Listed below are the change in volume per atom, substitution energy and distance to the site's neighbours of 10 tantalum-doped crystals, as calculated using PET-OMat-S and the UPET 0.3.1 code.

| crystal | crystal structure | defect | change in volume (%) | substitution energy (eV) | mean distance to neighbours (Å) |
|---|---|---|---|---|---|
| Nb4WMo3 | P4/mmm | Ta-doped, cell of 32 atoms | 0.474 | 0.207 | 2.835 |
| AlRu2Mo | Heusler | Ta-doped, cell of 32 atoms | 0.454 | -1.710 | 2.663 |
| Ti2AlC | P6_3/mmc | Ta-doped, cell of 32 atoms | 0.341 | 0.149 | 2.138 |
| TiNb2Mo3 | P4/mmm | Ta-doped, cell of 24 atoms | -0.020 | -0.166 | 2.788 |
| NbN | NiAs type | Ta-doped, cell of 36 atoms | -0.092 | -0.113 | 2.210 |
| ScNbSi2O8 | I-4m2 | Ta-doped, cell of 48 atoms | -0.214 | -1.181 | 2.131 |
| Zr4WC5 | R-3m | Ta-doped, cell of 40 atoms | -0.487 | 0.481 | 2.263 |
| ZrHf3O8 | P-4m2 | Ta-doped, cell of 48 atoms | -0.832 | 2.150 | 1.936 |
| Cs2ZrI6 | Fm-3m | Ta-doped, cell of 36 atoms | -1.019 | 2.853 | 2.800 |
| ThGeO4 | I4_1/amd | Ta-doped, cell of 36 atoms | -3.903 | 5.462 | 2.202 |

Crystals with a higher substitution energy tend to have a smaller change in volume per atom. Not all crystals follow this pattern. The substitution energy is higher for Ta-doped Nb4WMo3 (0.207 eV) than for Ta-doped ScNbSi2O8 (-1.181 eV), whereas the change in volume per atom of Ta-doped Nb4WMo3 (0.474 %) is larger than that of Ta-doped ScNbSi2O8 (-0.214 %). Of all entries, Ta-doped ThGeO4 shows the highest substitution energy, 5.462 eV, and Ta-doped AlRu2Mo the lowest, -1.710 eV. For the 3 crystals that contain molybdenum, the mean substitution energy amounts to -0.556 eV. The remaining crystals average 1.400 eV.

Only neutral defects are treated, and their energies are referenced to the pure elements, with which atoms are exchanged.